# Computed volume per atom and density for crystals of space group Pm-3n

I calculated the volume per atom and density of 8 crystals of space group Pm-3n with r2SCAN, running VASP, and set out the values in the table below. The column of mean atomic masses stands apart from the others: its values follow from the composition alone.

\begin{tabular}{lrrr}
\hline
crystal & volume per atom (Å³) & density (g/cm³) & mean atomic mass (u) \\
\hline
Ir & 14.9 & 21.41 & 192 \\
As & 19.4 & 6.42 & 75 \\
Ba & 66.9 & 3.41 & 137 \\
Sb & 27.7 & 7.29 & 122 \\
Ca3Ti & 34.4 & 2.03 & 42 \\
Os & 14.6 & 21.70 & 190 \\
W & 16.2 & 18.87 & 184 \\
Ru & 14.0 & 12.01 & 101 \\
\hline
\end{tabular}

By and large, density and volume per atom run against each other in this table. Consider Ir and Ru. The density is 21.41 g/cm³ for Ir and 12.01 g/cm³ for Ru, so Ir has the higher density. Its volume per atom, however, is larger: 14.9 Å³, as against 14.0 Å³. Although Ir has the larger volume per atom, it is the denser of the two because its atoms are heavier on average, with a mean atomic mass of 192 u against 101 u for Ru. The volume per atom ranges from 14.0 Å³ for Ru to 66.9 Å³ for Ba.